For 10 crystals that contain hydrogen, we calculated the minimum optical phonon frequency and volume per atom with PET-OMAD-S, running UPET 0.3.1. Here is what came out.

```
crystal             min. optical phonon at Γ (cm⁻¹)  volume per atom (Å³)
Pb5As3H (P6_3/mcm)                          -197.13                  23.8
KAuH2S2 (Pm)                                  23.43                  18.9
AlGePbH (P3m1)                                17.31                  18.7
Cd2AsH (P4/mmm)                               20.16                  17.8
CaHCl (P6_3/mmc)                             145.00                  16.4
Li2HCl (P4/mbm)                             -229.28                  13.5
SiH2Se (P4/mmm)                               44.94                  13.5
SiH2S (P4/mmm)                              -134.66                  12.3
MoH (P4_2/mmc)                                44.65                   9.3
W3H8 (Cmmm)                                 -910.01                   8.1
```

As far as this table goes, the minimum optical phonon frequency and the volume per atom look unrelated. None of the other crystals reaches the minimum optical phonon frequency of CaHCl, which is 145.00 cm⁻¹, and none goes below that of W3H8, which is -910.01 cm⁻¹.

In the table above, a negative frequency stands for an imaginary one. Any imaginary frequency means the structure is not stable in this form.